## Calculated mean nearest-neighbour distance and density of crystals that contain cadmium

PET-OMAD-S calculations in UPET 0.3.1 give the mean nearest-neighbour distance and density shown below for 14 crystals that contain cadmium. Only the mean atomic mass is not a calculated quantity, as it is set by the formula.

| crystal | structure | mean atomic mass (u) | mean nearest-neighbour distance (Å) | density (g/cm³) |
|---|---|---|---|---|
| ZnCd5Te6 | P3m1 | 116 | 2.7667 | 5.81 |
| CdPd | CsCl type | 109 | 2.7806 | 10.98 |
| ZnCd4Te3Se2 | Imm2 | 106 | 2.6773 | 5.76 |
| Ti2CdPb | I4/mmm | 104 | 2.8953 | 9.12 |
| CdAg5Ge2 | Pmm2 | 100 | 2.8511 | 9.57 |
| CdBi2S4 | I-42d | 94 | 2.5995 | 6.07 |
| Cd4Se3S | Pm-3m | 90 | 2.7896 | 6.87 |
| MgCd2Se3 | Cmc2_1 | 81 | 2.5920 | 4.89 |
| Cd4SeS3 | R-3m | 78 | 2.7207 | 6.37 |
| Ba3CdO4 | Pm-3m | 74 | 2.6792 | 6.35 |
| Zn2CdTeS2 | P3m1 | 72 | 2.4236 | 5.03 |
| MgCdSeS | Cm | 62 | 2.5084 | 4.06 |
| CdSiCS | P3m1 | 46 | 2.0821 | 4.97 |
| CdPtH6 | R-3 | 39 | 1.6947 | 7.20 |

Where the density is higher, the mean nearest-neighbour distance is usually larger too. An exception: CdPtH6 has the higher density (7.20 g/cm³ against 5.76 g/cm³ for ZnCd4Te3Se2) but a smaller mean nearest-neighbour distance (1.6947 Å against 2.6773 Å). The density spans from 4.06 g/cm³ for MgCdSeS to 10.98 g/cm³ for CdPd.